### Table of density of states near the Fermi level, mean nearest-neighbour distance, formation energy and density for crystals of space group Pm

Each row gives one of 15 crystals of space group Pm, with the density of states near the Fermi level, mean nearest-neighbour distance, formation energy and density calculated with PBEsol in CP2K.

```
crystal      DOS within 0.2 eV of the Fermi level (states/eV per atom)  mean nearest-neighbour distance (Å)  formation energy (eV/atom)  density (g/cm³)
Ni3Au3Sn2                                                         0.57                               2.6406                        0.02           13.120
Hf3PtSi4                                                          0.35                               2.5947                       -0.69           10.588
Pt4SiSn3                                                          0.28                               2.5881                       -0.44           12.833
Pt4SiPb3                                                          0.38                               2.5830                       -0.15           14.359
HfTa3Si2Ge2                                                       0.54                               2.5806                       -0.36           11.774
SiGe4Sn2Pb                                                        0.11                               2.5777                        0.17            5.567
Ni3Cu3Sn2                                                         0.53                               2.5676                        0.01            9.335
TiPt3Si4                                                          0.56                               2.4529                       -0.68           10.209
V3PtSi4                                                           0.82                               2.4332                       -0.37            7.186
Ti2Ni2Si3Ge                                                       0.57                               2.4068                       -0.46            5.573
ZrNi2PtSi4                                                        0.40                               2.3623                       -0.57            7.387
Ni2IrRuSi4                                                        0.36                               2.3456                       -0.58            8.436
Ni2PdIrSi4                                                        0.29                               2.3317                       -0.59            8.258
TiCo2PtSi4                                                        0.58                               2.3317                       -0.53            7.377
Ni3RuSi4                                                          0.22                               2.3056                       -0.58            6.557
```

Ni3Au3Sn2 has the largest mean nearest-neighbour distance in the table (2.6406 Å). The smallest belongs to Ni3RuSi4 (2.3056 Å). A higher density mostly goes with a larger mean nearest-neighbour distance. One exception is Ni2IrRuSi4. It has a higher density than SiGe4Sn2Pb, 8.436 g/cm³ against 5.567 g/cm³, but a smaller mean nearest-neighbour distance, 2.3456 Å against 2.5777 Å. The calculations do not establish that each of these crystals can be made, and some exist only on paper.